The table that follows gives calculated values of work function, surface energy and density of states near the Fermi level for 13 films that contain gallium. All calculations were run in SIESTA with PBE.

| crystal | crystal structure | film | work function (eV) | surface energy (J/m²) | DOS within 0.2 eV of the Fermi level (states/eV per atom) |
|---|---|---|---|---|---|
| GaBAs2(11-20) | P3m1 | 5.6 Å | 4.69 | 0.45 | 0.178 |
| GaAg2(10-10) | P-62m | 20.3 Å | 4.29 | 0.86 | 0.338 |
| Al3Ga(010) | C2/m | 14.6 Å | 3.90 | 0.84 | 0.400 |
| GaCoAgO3(100) | Pmn2_1 | 8.0 Å | 4.83 | 0.52 | 0.416 |
| CaAl2GaAs(11-20) | P3m1 | 6.3 Å | 3.73 | 0.73 | 0.420 |
| GaPd2(010) | Pnma | 8.2 Å | 4.44 | 1.40 | 0.449 |
| TaNbGa6(010) | C2/m | 9.6 Å | 4.16 | 1.44 | 0.465 |
| Al2Ga(001) | Immm | 13.0 Å | 3.99 | 0.95 | 0.471 |
| LuGa3(111) | Cu3Au type | 4.9 Å | 3.36 | 0.97 | 0.542 |
| TiGa6W(010) | C2/m | 7.6 Å | 4.17 | 1.31 | 0.618 |
| TiGa3(100) | I4/mmm | 5.7 Å | 4.10 | 1.44 | 0.808 |
| CaGa2(11-20) | P6/mmm | 8.6 Å | 3.61 | 1.00 | 0.820 |
| Ti2GaSi(010) | Pmc2_1 | 15.3 Å | 3.96 | 2.19 | 0.924 |

The highest density of states near the Fermi level in the table, 0.924 states/eV per atom, belongs to Ti2GaSi(010), whereas GaBAs2(11-20) has the lowest, 0.178 states/eV per atom. Broadly speaking, density of states near the Fermi level and surface energy move together: the crystals whose density of states near the Fermi level is higher mostly show a higher surface energy. A comparison of CaGa2(11-20) with TaNbGa6(010) runs the other way. With 0.820 states/eV per atom against 0.465 states/eV per atom, the density of states near the Fermi level of CaGa2(11-20) is higher, while its surface energy, 1.00 J/m² against 1.44 J/m², is lower. Splitting the table, one finds a mean density of states near the Fermi level of 0.783 states/eV per atom among the 3 crystals that contain titanium and of 0.450 states/eV per atom among the others.